For 6 point defects in crystals that contain rhenium we list here the outward shift of the neighbours, defect formation energy and maximum shift of a host atom, which were obtained from calculations with PET-MAD-S 1.6, carried out in UPET.

\begin{tabular}{lrrrrr}
\hline
crystal & crystal structure & defect & mean outward shift of neighbours (Å) & defect formation energy (eV) & max. shift of a host atom (Å) \\
\hline
PtRuRe2Si2 & Pmn2\_1 & Si vacancy (next to 3 Pt, 5 Re and 1 Ru), cell of 23 atoms & -0.07 & 2.90 & 0.19 \\
ZrRe2 & P6\_3/mmc & Re vacancy (site 2 of 2), cell of 35 atoms & -0.04 & 1.73 & 0.05 \\
Na2Re2AsP & P4mm & Re-on-Na antisite (next to 4 As, 4 Na, 1 P and 4 Re), +3\% biaxial strain in the (001) plane, cell of 24 atoms & -0.04 & 3.19 & 0.29 \\
Ti5Re24 & I-43m & Ti vacancy (next to 15 Re and 1 Ti), cell of 28 atoms & -0.03 & 3.14 & 0.12 \\
Re & P6\_3/mmc & Re vacancy (site 1 of 2), cell of 35 atoms & -0.02 & 3.41 & 0.02 \\
ReMoTe2S2 & Imm2 & S vacancy (next to 1 Mo and 2 Re), cell of 23 atoms & -0.01 & 3.47 & 0.10 \\
\hline
\end{tabular}

The highest defect formation energy in the table belongs to the S vacancy in ReMoTe2S2 and the lowest to the Re vacancy in ZrRe2, the two values being 3.47 eV and 1.73 eV. The outward shift of the neighbours broadly follows the defect formation energy, so that crystals whose defect formation energy is higher tend to have an outward shift of the neighbours that is larger too. A departure from this tendency is seen for the Si vacancy in PtRuRe2Si2 and the Re vacancy in ZrRe2. Of the two, the Si vacancy in PtRuRe2Si2 has the higher defect formation energy, 2.90 eV compared with 1.73 eV, whereas its outward shift of the neighbours, −0.07 Å, is smaller than the −0.04 Å of the Re vacancy in ZrRe2. All defects are taken to be neutral, with energies given for the exchange of atoms with the pure elements.